## Computed effective electron mass and bulk modulus of crystals of space group C2/m

For 10 crystals of space group C2/m, the effective electron mass and bulk modulus listed in the table are results of calculations carried out with the unnamed code at the PBEsol level. The column of mean atomic masses derives from the formulas and not from the calculations.

| crystal | electron mass (mₑ) | mean atomic mass (u) | bulk modulus (GPa) |
|---|---|---|---|
| Zn2AlGa2InO8 | 0.2 | 38.6 | 176 |
| Y2Si2Se7 | 0.3 | 71.5 | 40 |
| ScIn2Cu3O6 | 0.6 | 46.8 | 137 |
| TlCu7O4 | 0.2 | 59.4 | 87 |
| Ba2Ag2O3 | 0.7 | 76.9 | 50 |
| SiGe3O8 | 0.3 | 31.2 | 244 |
| YSc3Al2N6 | 0.2 | 30.1 | 203 |
| Rb5KF6 | 0.5 | 48.4 | 29 |
| BaSrCd4P4 | 0.1 | 79.8 | 59 |
| Sc2InCu3O6 | 0.8 | 40.9 | 142 |

Of the crystals in the table, Sc2InCu3O6 has the largest effective electron mass, at 0.8 mₑ, while BaSrCd4P4 has the smallest, at 0.1 mₑ. Knowing the effective electron mass of a crystal in this set says little about its bulk modulus, since the two vary without any evident pattern.